For 9 point defects in crystals that contain oxygen, the table gives the maximum atomic spin moment and gap between filled and empty levels as calculated with PBEsol+D3(BJ) in GPAW. Prior to these calculations, the structures were relaxed with PBEsol.

| crystal | crystal structure | defect | max. spin moment of an atom (μB) | gap between filled and empty levels (eV) |
|---|---|---|---|---|
| AlGaO3 | – | Hg-doped, sheet, cell of 35 atoms | 0.09 | 0.00 |
| ZnSnO3 | C2/m | 8.33% N | 0.29 | 0.27 |
| Mg2SiO4 | P-3m1 | 12.5% N | 0.27 | 0.37 |
| SiO2 | P1 | 12.5% N | 0.28 | 0.52 |
| SiGe3O8 | C2 | B-doped, cell of 48 atoms | 0.18 | 0.34 |
| Al3InO6 | R3 | Sn-doped, cell of 40 atoms | 0.25 | 0.00 |
| Mg2ZnO3 | P-3m1 | Au-doped, cell of 24 atoms | 0.48 | 0.03 |
| InGaZnO4 | R3m | In vacancy, cell of 27 atoms | 0.31 | 0.00 |
| LiAlO2 | R-3m | Pb-doped, −0.75% biaxial strain in the (0001) plane, cell of 28 atoms | 0.24 | 0.08 |

Across the table, the maximum atomic spin moment gives no clear indication of the gap between filled and empty levels. The mean gap between filled and empty levels is 0.41 eV for the 3 crystals that contain silicon and 0.06 eV for the others.